Lattice parameter c, density and mean nearest-neighbour distance of crystals of space group I-42m that contain selenium

The table below lists lattice parameter c, density and mean nearest-neighbour distance for 8 crystals of space group I-42m that contain selenium. All values were calculated with vdW-DF-C09 in SIESTA.

| crystal | c (Å) | density (g/cm³) | mean nearest-neighbour distance (Å) |
|---|---|---|---|
| BaNa2SiSe4 | 7.9819 | 3.985 | 2.566 |
| Cu3AsSe4 | 11.1778 | 5.453 | 2.415 |
| Cu2HgSnSe4 | 11.3675 | 6.442 | 2.464 |
| Cu2ZnSnSe4 | 11.4728 | 5.498 | 2.455 |
| Ag3AsSe4 | 11.7354 | 5.588 | 2.520 |
| Au3AsSe4 | 11.8793 | 7.692 | 2.562 |
| Au2HgSnSe4 | 12.1078 | 7.680 | 2.608 |
| Ag2HgSnSe4 | 12.2932 | 6.377 | 2.612 |

Ag2HgSnSe4 has the largest lattice parameter c in the table, at 12.2932 Å. BaNa2SiSe4 has the smallest, at 7.9819 Å. Crystals with a larger lattice parameter c mostly have a higher density as well. It is a tendency, not a strict rule. Ag3AsSe4 is one case that doesn't fit. Its lattice parameter c of 11.7354 Å is larger than the 11.3675 Å of Cu2HgSnSe4. Its density of 5.588 g/cm³ is lower than the 6.442 g/cm³ of Cu2HgSnSe4. A further case is Ag2HgSnSe4 next to Au3AsSe4. The lattice parameter c is 12.2932 Å for Ag2HgSnSe4 and 11.8793 Å for Au3AsSe4, which makes it larger for Ag2HgSnSe4. The density of Ag2HgSnSe4, at 6.377 g/cm³, is still lower than that of Au3AsSe4, at 7.692 g/cm³.